# Computed ionisation energy and electron affinity of sheets that contain tellurium

Below are ionisation energy and electron affinity of 12 sheets that contain tellurium, calculated with HSE06 using VASP. The structures used here had earlier been relaxed with PBEsol.

```
crystal    ionisation energy (eV)  electron affinity (eV)
Sn4TeSe3                     4.21                     3.2
In2Te3                       5.22                     3.9
PtTe2                        5.06                     3.9
Sb2Te2Se                     5.27                     4.0
SnBiSbTe4                    5.06                     4.2
PbSb2Te4                     5.33                     4.2
Sc2GeTe4                     5.50                     4.2
Sc2SnTe4                     5.23                     4.2
BiAsTe2Se                    5.30                     4.4
BiSbTeSe2                    5.89                     4.6
InSbTe2Se                    5.80                     4.7
Zr2TeSe3                     5.44                     5.1
```

On the whole, ionisation energy follows electron affinity: where the electron affinity is larger, the ionisation energy tends to be higher. SnBiSbTe4 and Sb2Te2Se go against this: SnBiSbTe4 has the larger electron affinity of the two (4.2 eV against 4.0 eV), yet its ionisation energy is lower, 5.06 eV against 5.27 eV. Likewise, BiAsTe2Se has a larger electron affinity than Sc2GeTe4, 4.4 eV compared with 4.2 eV, while its ionisation energy is lower, with 5.30 eV for BiAsTe2Se and 5.50 eV for Sc2GeTe4. For the 3 entries that contain tin, the mean electron affinity comes to 3.9 eV, while the rest come to 4.3 eV.